Crystals of two elements: minimum direct gaps

Using GPAW 26.7.0 at the LDA level, the minimum direct gaps were obtained for 11 crystals of two elements. They are listed below. Before these calculations, the structures were relaxed with r2SCAN. Unlike the other columns, the mean atomic mass comes directly from the formula.

| crystal | minimum direct gap (eV) | mean atomic mass (u) |
|---|---|---|
| GaAs (zinc blende) | 0.309 | 72.3 |
| In2O3 (R3m) | 0.883 | 55.5 |
| RuP2 (Pnnm) | 0.915 | 54.3 |
| Pb3O4 (Pbam) | 1.552 | 97.9 |
| MgTe (wurtzite) | 2.117 | 76.0 |
| BP (R-3m) | 2.373 | 20.9 |
| TiO2 (C2/m) | 2.915 | 26.6 |
| MgO (wurtzite) | 3.352 | 20.2 |
| PbCl2 (Pnma) | 3.709 | 92.7 |
| HfO2 (P4_2/nmc) | 4.633 | 70.2 |
| CaCl2 (Pnnm) | 5.178 | 37.0 |

No clear link between the minimum direct gap and the mean atomic mass can be seen here. The extremes of minimum direct gap are CaCl2 with 5.178 eV and GaAs with 0.309 eV.